# Crystals of space group P-43m and their calculated volume per atom, elastic constant C11, minimum optical phonon frequency and maximum zone-centre phonon frequency without LO shift

We used MACE 0.3.16 with MACE-MPA-0 to calculate the volume per atom, elastic constant C11, minimum optical phonon frequency and maximum zone-centre phonon frequency without LO shift of 14 crystals of space group P-43m, and the table summarizes what came out.

```
crystal      volume per atom (Å³)  C11 (GPa)  min. optical phonon at Γ (cm⁻¹)  max. phonon at Γ, no LO shift (cm⁻¹)
Nb2Cd3Bi4                    31.8         57                            -30.4                                 137.2
Hg3Sb2P4                     26.6         61                             16.8                                 203.2
Y2Mg3Bi4                     37.8         60                             29.2                                 221.8
Na3LiBr4                     33.6         16                             40.8                                 256.2
In4Sb3P                      33.5         58                             44.0                                 270.9
In4SbAs3                     31.3         61                             47.8                                 198.0
In7Ag4Sn                     25.4         60                             49.0                                 129.2
Ga3In5Ni4                    18.6        120                             65.5                                 211.3
Mg4TeSe3                     28.7         60                             68.6                                 279.2
InRuF4                       19.9         67                             69.6                                 416.8
Mg3Ni3As4                    18.8        108                             70.4                                 263.8
Ti4GeC3                      15.2        158                             97.8                                 488.7
Zr4CoIr3Sb4                  20.6        263                            100.5                                 221.0
Si7Sn                        22.2        122                            105.3                                 418.2
```

On the whole, crystals with a larger volume per atom tend to have a lower elastic constant C11, although the trend is not without exceptions. Y2Mg3Bi4 and Nb2Cd3Bi4 go against this tendency: with a volume per atom of 37.8 Å³, Y2Mg3Bi4 exceeds Nb2Cd3Bi4 (31.8 Å³) in this respect, yet its elastic constant C11, 60 GPa, is higher than that of Nb2Cd3Bi4, 57 GPa. Of all the crystals listed, Y2Mg3Bi4 has the largest volume per atom (37.8 Å³) and Ti4GeC3 the smallest (15.2 Å³). In the phonon table, negative frequencies stand for imaginary ones, and an imaginary frequency means that the structure is not stable in this form.